Crystals of space group Pnnm: mean nearest-neighbour distance and density

The following table gives the mean nearest-neighbour distance and density of 8 crystals of space group Pnnm, as calculated with SevenNet-0 in SevenNet.

\begin{tabular}{lrr}
\hline
crystal & mean nearest-neighbour distance (Å) & density (g/cm³) \\
\hline
Mg2AsO5 & 1.84 & 3.1 \\
CuS2 & 2.15 & 4.3 \\
FeS2 & 2.22 & 4.9 \\
FeTe2 & 2.55 & 8.1 \\
CoCuSn2 & 2.60 & 8.2 \\
CrSb2 & 2.69 & 7.2 \\
CuPdSn2 & 2.70 & 8.4 \\
Ca3In2Bi4 & 3.10 & 6.6 \\
\hline
\end{tabular}

The largest mean nearest-neighbour distance in the table was found for Ca3In2Bi4 (3.10 Å), the smallest for Mg2AsO5 (1.84 Å). Crystals with a larger mean nearest-neighbour distance generally also had a higher density. An exception to this tendency was Ca3In2Bi4: its mean nearest-neighbour distance was larger than that of CoCuSn2 (3.10 Å against 2.60 Å), yet its density was lower (6.6 g/cm³ against 8.2 g/cm³).